## Longitudinal speed of sound and Young's modulus in a set of crystals that contain calcium

VASP was used with r2SCAN for all entries. The table holds longitudinal speed of sound and Young's modulus. It covers 17 crystals that contain calcium.

| crystal | longitudinal speed of sound (km/s) | Young's modulus (GPa) |
|---|---|---|
| Sr2CaAsBr3 (P4/mmm) | 4.099 | 54.23 |
| CaPb3F8 (Pm-3m) | 4.142 | 76.58 |
| K5SrCaP3 (I-4m2) | 4.485 | 35.96 |
| CsCaF3 (cubic perovskite) | 4.857 | 79.11 |
| Ca3PbO (Pm-3m) | 4.989 | 115.92 |
| CaSe (rock salt) | 5.168 | 89.23 |
| RbCaF3 (cubic perovskite) | 5.283 | 75.84 |
| CaMgSe2 (P4/mmm) | 5.301 | 96.01 |
| CaCd3F8 (Pm-3m) | 5.332 | 99.67 |
| CaMg3Se4 (Pm-3m) | 5.413 | 103.49 |
| Ca3SnO (Pm-3m) | 5.856 | 120.31 |
| Ca6SiGeO2 (Fm-3m) | 6.859 | 129.96 |
| BaCaSn2O6 (Fm-3m) | 6.921 | 250.34 |
| Ca4P2O (I4/mmm) | 7.104 | 116.75 |
| BaCaNb2O6 (Fm-3m) | 7.293 | 226.26 |
| Ca3SiO (Pm-3m) | 7.335 | 130.91 |
| Ca2NbAlO6 (Fm-3m) | 8.874 | 284.72 |

Among these crystals, Ca2NbAlO6 has the highest longitudinal speed of sound. Sr2CaAsBr3 has the lowest one. The longitudinal speed of sound tends to follow the Young's modulus. Crystals whose Young's modulus is higher mostly have a longitudinal speed of sound that is higher. An exception is Ca3PbO compared with CaMgSe2. Its Young's modulus is higher: 115.92 GPa versus 96.01 GPa. Its longitudinal speed of sound is lower: 4.989 km/s versus 5.301 km/s. The mean longitudinal speed of sound is 6.904 km/s for the 8 crystals that contain oxygen. It is 4.898 km/s for the remaining ones.